Computed outward shift of the neighbours, maximum shift of a host atom and density of states near the Fermi level across point defects in crystals that contain tellurium

Listed are 8 point defects in crystals that contain tellurium together with their outward shift of the neighbours, maximum shift of a host atom and density of states near the Fermi level. The numbers come from calculations with PBEsol, run in VASP 6.6.1.

\begin{tabular}{lrrrrr}
\hline
crystal & crystal structure & defect & mean outward shift of neighbours (Å) & max. shift of a host atom (Å) & DOS within 0.4 eV of the Fermi level (states/eV per atom) \\
\hline
GeSb2Te4 & R-3m & Ge-on-Sb antisite, cell of 28 atoms & -0.107 & 0.2 & 0.437 \\
ReMoTe2S2 & Imm2 & Te-on-S antisite (next to 2 Mo and 1 Re), cell of 24 atoms & 0.043 & 0.1 & 0.426 \\
SbTe2 & CdI2 type & Te-on-Sb antisite, cell of 27 atoms & 0.050 & 0.0 & 0.520 \\
Y2Pt2SiTe & R3m & Pt-on-Te antisite, cell of 24 atoms & 0.054 & 0.2 & 0.335 \\
GaTe & rock salt & Te vacancy, cell of 31 atoms & 0.092 & 0.1 & 0.402 \\
CuTe & – & Te-on-Cu antisite, sheet, cell of 32 atoms & 0.115 & 1.4 & 0.418 \\
CdPbTe2 & R-3m & Pb-on-Cd antisite, cell of 28 atoms & 0.135 & 0.1 & 0.141 \\
Sn4Te3SeS4 & R3m & S vacancy (site 1 of 2), cell of 23 atoms & 0.310 & 0.3 & 0.337 \\
\hline
\end{tabular}

There is a general tendency for a larger outward shift of the neighbours to go with a lower density of states near the Fermi level. Do not expect it to hold for every pair. A case that breaks the pattern is the Te-on-Cu antisite in CuTe. Its outward shift of the neighbours of 0.115 Å is larger than the 0.054 Å of the Pt-on-Te antisite in Y2Pt2SiTe, and yet its density of states near the Fermi level, at 0.418 states/eV per atom, is higher than the 0.335 states/eV per atom of the Pt-on-Te antisite in Y2Pt2SiTe.